### Table of band gap and formation energy: crystals that contain hydrogen

Calculated with PBE in Quantum ESPRESSO, the band gap and formation energy of 9 crystals that contain hydrogen are collected in the table below. The mean atomic mass comes from the chemical formula, not from the calculations.

| crystal | mean atomic mass (u) | band gap (eV) | formation energy (eV/atom) |
|---|---|---|---|
| Al2GaH9 (P-3m1) | 11.06 | 0.000 | 0.10 |
| LiHF2 (R-3m) | 11.49 | 8.041 | -2.33 |
| CrH2 (fluorite) | 18.00 | 0.000 | 0.06 |
| LiCuH2 (I-42d) | 18.13 | 1.862 | -0.19 |
| NaZnP2HO7 (P-1) | 21.94 | 4.543 | -1.96 |
| SrZnH4 (P4/mmm) | 26.17 | 0.000 | 0.07 |
| ZrHfV2H8 (R-3m) | 31.64 | 0.000 | -0.31 |
| MoPbH2O6 (R-3) | 40.12 | 0.899 | -1.03 |
| ZrPbH3 (Cmcm) | 60.29 | 0.000 | -0.10 |

At 0.10 eV/atom, the formation energy of Al2GaH9 is the highest in the set, and at -2.33 eV/atom, that of LiHF2 is the lowest. Crystals with a larger band gap mostly have a lower formation energy. Compare LiCuH2 with ZrHfV2H8: the band gap is 1.862 eV against 0.000 eV, while the formation energy is -0.19 eV/atom against -0.31 eV/atom, so LiCuH2 has the higher formation energy despite the larger band gap.